## Crystals that contain hafnium compared by mean nearest-neighbour distance and density

The table lists mean nearest-neighbour distance and density for 16 crystals that contain hafnium, calculated with SevenNet-0 in SevenNet 0.13.0. The mean atomic mass needs no calculation, since the formula already fixes it.

```
crystal                 mean atomic mass (u)  mean nearest-neighbour distance (Å)  density (g/cm³)
HfTa3O8 (R-3)                          70.78                                 2.06             10.4
HfSi2C3 (P6_3mc)                       45.12                                 1.92              6.2
Zr2HfTiO8 (C222)                       44.73                                 2.03              5.3
Hf2Ti3N5 (I4/mmm)                      57.06                                 2.12              9.0
Zr2HfSi2PbO12 (C2)                     45.35                                 1.79              3.5
Hf2TiSiO8 (Cmm2)                       46.74                                 1.91              7.1
HfWO5 (C2/m)                           63.19                                 1.92              7.2
HfWO5 (Pm)                             63.19                                 1.93              7.3
HfSi (Pnma)                           103.29                                 2.59             10.0
Ba4ZrHfSn2O12 (I4/mmm)                 62.42                                 2.27              7.0
ZrHfN2 (C2)                            74.43                                 2.26             10.3
HfTi3O8 (I-42m)                        37.51                                 1.91              6.0
Zr2Hf2TiWN6 (C2)                       71.26                                 2.20             10.5
ZrHfTa3NbC6 (Cm)                       81.46                                 2.23             11.5
ZrHfCd2O6 (I4/m)                       59.05                                 2.14              7.4
HfTa2O6 (P-3m1)                        70.71                                 2.16             11.1
```

There is a tendency for the mean nearest-neighbour distance to be larger in crystals whose mean atomic mass is higher. The tendency does not hold for HfTa3O8 and Ba4ZrHfSn2O12. The mean atomic mass of HfTa3O8 is higher, at 70.78 u against 62.42 u, but its mean nearest-neighbour distance is smaller: 2.06 Å against 2.27 Å. The same happens for HfWO5 (C2/m) and Hf2Ti3N5. Although HfWO5 (C2/m) has the higher mean atomic mass of the two (63.19 u for HfWO5 (C2/m), 57.06 u for Hf2Ti3N5), its mean nearest-neighbour distance is smaller, with 1.92 Å against 2.12 Å for Hf2Ti3N5.

Keep in mind that these calculations say nothing about whether every crystal here can actually be made. Some exist only on paper.